### Crystals with the rock-salt structure compared by maximum zone-centre phonon frequency without LO shift and lattice parameter a

This entry covers 12 crystals with the rock-salt structure. Their maximum zone-centre phonon frequency without LO shift and lattice parameter a come from revPBE calculations run in Quantum ESPRESSO. The mean atomic mass needs no calculation, since the formula alone fixes it.

| crystal | max. phonon at Γ, no LO shift (cm⁻¹) | mean atomic mass (u) | a (Å) |
|---|---|---|---|
| HfC | 417.40 | 95.25 | 4.6686 |
| HfN | 476.28 | 96.25 | 4.5586 |
| SrS | 162.90 | 59.84 | 6.1120 |
| SrTe | 103.89 | 107.61 | 6.7880 |
| LaBi | 98.71 | 173.94 | 6.6996 |
| HfB | 446.30 | 94.65 | 4.8600 |
| LuS | 265.42 | 103.52 | 5.3934 |
| SrSe | 120.14 | 83.30 | 6.3596 |
| LuTe | 138.53 | 151.28 | 6.0681 |
| ScN | 273.04 | 29.48 | 4.5311 |
| ZrN | 467.35 | 52.62 | 4.6082 |
| YBi | 132.55 | 148.94 | 6.3707 |

- The highest maximum zone-centre phonon frequency without LO shift belongs to HfN, and the lowest to LaBi.
- Crystals with a higher maximum zone-centre phonon frequency without LO shift mostly have a smaller lattice parameter a.
- It does not hold for HfB and ScN. Here the crystal with the higher maximum zone-centre phonon frequency without LO shift, HfB (446.30 cm⁻¹ against 273.04 cm⁻¹), is also the one whose lattice parameter a is larger (4.8600 Å against 4.5311 Å).
- Averaged over the 3 crystals that contain hafnium, the maximum zone-centre phonon frequency without LO shift is 446.66 cm⁻¹. For the rest it is 195.84 cm⁻¹.